**Computed electron affinity and ionisation energy of films with (11-20) faces**

Listed here are 12 films with (11-20) faces together with their electron affinity and ionisation energy. The calculations used PBE as implemented in CP2K. Before these calculations, all structures had been relaxed with PBEsol.

| crystal | crystal structure | film | electron affinity (eV) | ionisation energy (eV) |
|---|---|---|---|---|
| Al4GaSbAs4(11-20) | R3m | 6.1 Å | 4.88 | 4.97 |
| MgZnSe2(11-20) | P3m1 | 6.1 Å | 3.48 | 5.99 |
| B2PN(11-20) | P3m1 | 10.1 Å | 4.09 | 4.58 |
| Ge(11-20) | R-3 | 11.1 Å, H-capped | 4.00 | 4.32 |
| K4TeSe(11-20) | R-3m | 11.1 Å | 1.92 | 3.72 |
| La2SeO2(11-20) | P-3m1 | 4.0 Å | 1.91 | 4.40 |
| GaAgO2(11-20) | P3m1 | 6.3 Å | 5.26 | 6.10 |
| Y2ScInN4(11-20) | R-3m | 8.4 Å | 2.74 | 3.34 |
| Mg3ZnO4(11-20) | R-3m | 7.5 Å | 3.38 | 4.72 |
| SiGe3(11-20) | P3m1 | 11.8 Å, H-capped | 3.52 | 4.46 |
| Al2SbP(11-20) | P3m1 | 4.1 Å | 3.89 | 5.60 |
| K2ZnCdBi2(11-20) | P-6m2 | 9.6 Å | 3.12 | 3.76 |

At the top of the range in electron affinity stands GaAgO2(11-20) with 5.26 eV. At the bottom stands La2SeO2(11-20) with 1.91 eV. As a rule, the entries with a higher ionisation energy are also those with a larger electron affinity. MgZnSe2(11-20) and B2PN(11-20) go against this: MgZnSe2(11-20) has the higher ionisation energy of the two (5.99 eV against 4.58 eV), yet its electron affinity is smaller, 3.48 eV against 4.09 eV. The tendency also fails for Mg3ZnO4(11-20) and Ge(11-20). Although Mg3ZnO4(11-20) has the higher ionisation energy of the two (4.72 eV versus 4.32 eV), its electron affinity is smaller: 3.38 eV against 4.00 eV. Similar ionisation energies (4.40 eV for La2SeO2(11-20), 4.46 eV for SiGe3(11-20)) do not bring similar electron affinities here: 1.91 eV against 3.52 eV.